Ran 9 crystals that contain selenium in GPAW 26.7.0 with PBEsol. The table lists the resulting band gap, effective electron mass and effective hole mass.

| crystal | structure | band gap (eV) | electron mass (mₑ) | hole mass (mₑ) |
|---|---|---|---|---|
| NaLiGa2Se4 | C222_1 | 1.919 | 0.25 | 0.6 |
| Zn2CdSeS2 | Imm2 | 1.159 | 0.12 | 0.3 |
| Cd6Te2SeS3 | Cm | 0.502 | 0.07 | 0.2 |
| GaInSeS | Pm | 0.783 | 0.30 | 0.4 |
| CaIn2Se4 | I-4 | 1.452 | 0.19 | 1.0 |
| CdAg2SiSe2S2 | C2 | 0.613 | 0.12 | 1.0 |
| ZnSeO3 | Pbca | 4.041 | 0.96 | 2.6 |
| MgAl2Se4 | I-42m | 2.003 | 0.18 | 0.9 |
| Zn4TeSeS2 | Pm | 0.585 | 0.12 | 0.2 |

The band gap of ZnSeO3 is the largest here, 4.041 eV. That of Cd6Te2SeS3 is the smallest, 0.502 eV. Trend: larger effective electron mass, larger band gap. It holds for most rows, not all. GaInSeS is an exception with respect to MgAl2Se4. Its effective electron mass is larger (0.30 mₑ against 0.18 mₑ), but its band gap is smaller (0.783 eV against 2.003 eV). 5 crystals contain sulfur. Their mean band gap is 0.728 eV. The others average 2.354 eV. Band gaps from PBEsol are usually smaller than measured ones.